### Computed maximum gap near the Fermi level and defect formation energy across point defects in crystals that contain silicon

The table below lists the maximum gap near the Fermi level and defect formation energy of 11 point defects in crystals that contain silicon, all calculated with PBE in Quantum ESPRESSO.

| crystal | crystal structure | defect | max. gap near the Fermi level (eV) | defect formation energy (eV) |
|---|---|---|---|---|
| Si2GeN4 | P2_1/m | Si-on-Ge antisite, cell of 28 atoms | 3.56 | -2.461 |
| Si | I-43m | F interstitial, cell of 47 atoms | 0.78 | -2.180 |
| TiSiO4 | Cmmm | Ti-on-Si antisite, −2% biaxial strain in the (001) plane, cell of 24 atoms | 1.48 | -1.015 |
| Si5Ge3 | C2/c | Ge-on-Si antisite (site 3 of 3), cell of 32 atoms | 0.59 | -0.030 |
| SiO2 | Pna2_1 | Li interstitial, cell of 25 atoms | 5.25 | 1.490 |
| Si3GeSn2N8 | Pm | N vacancy (site 2 of 8), cell of 27 atoms | 0.93 | 3.229 |
| Si4GeSnN8 | Pm | Sn-on-Si antisite (site 3 of 4), cell of 28 atoms | 2.55 | 4.045 |
| Si2CN4 | Aea2 | N vacancy (3-fold site), cell of 27 atoms | 1.40 | 4.992 |
| Mg4SiGeO8 | P3m1 | Si-on-Mg antisite (site 1 of 2), cell of 28 atoms | 1.74 | 5.089 |
| SiC | R3m | Si vacancy (site 1 of 5), cell of 39 atoms | 0.72 | 6.242 |
| SnSiO4 | Cmmm | Si vacancy, cell of 23 atoms | 1.98 | 12.648 |

Of all the crystals here, the Si vacancy in SnSiO4 has the highest defect formation energy (12.648 eV), while the Si-on-Ge antisite in Si2GeN4 has the lowest (-2.461 eV). Knowing the defect formation energy of a crystal here tells you little about its maximum gap near the Fermi level, since the two show no clear connection. Grouping the crystals gives the following means for the defect formation energy: 6.641 eV for the 3 that contain tin, and 1.516 eV for the remainder.

All defects here are neutral, and their energies refer to atoms exchanged with the pure elements.